Calculated mean nearest-neighbour distance and surface energy of films that contain germanium

For 11 films that contain germanium we calculated the mean nearest-neighbour distance and surface energy with PET-OMAD-S in UPET 0.3.1, and the results are in the table below.

| crystal | crystal structure | film | mean nearest-neighbour distance (Å) | surface energy (J/m²) |
|---|---|---|---|---|
| PdPtGe2(100) | Pmn2_1 | 7.3 Å | 2.46 | 1.3 |
| Ge3C(11-20) | P6_3mc | 3.7 Å | 2.01 | 0.5 |
| SiGe2Pb3(11-20) | P3m1 | 4.5 Å | 2.70 | 0.5 |
| SrPd2Ge2(100) | I4/mmm | 4.4 Å | 2.55 | 0.9 |
| SiGeO4(010) | Cmmm | 12.3 Å | 1.80 | 1.1 |
| PtGe(010) | Pnma | 7.4 Å | 2.46 | 1.4 |
| TaGe2(0001) | P6_222 | 11.2 Å | 2.63 | 1.7 |
| Ca2GeSn(010) | Amm2 | 7.0 Å | 2.86 | 0.8 |
| Ru2SiGe(100) | P2_1 | 14.3 Å | 2.42 | 2.0 |
| LaRhGe3(100) | I4mm | 6.6 Å | 2.56 | 1.0 |
| WGe2(101) | I4/mmm | 12.3 Å | 2.64 | 1.7 |

The surface energy and the mean nearest-neighbour distance show no obvious trend against each other in this set.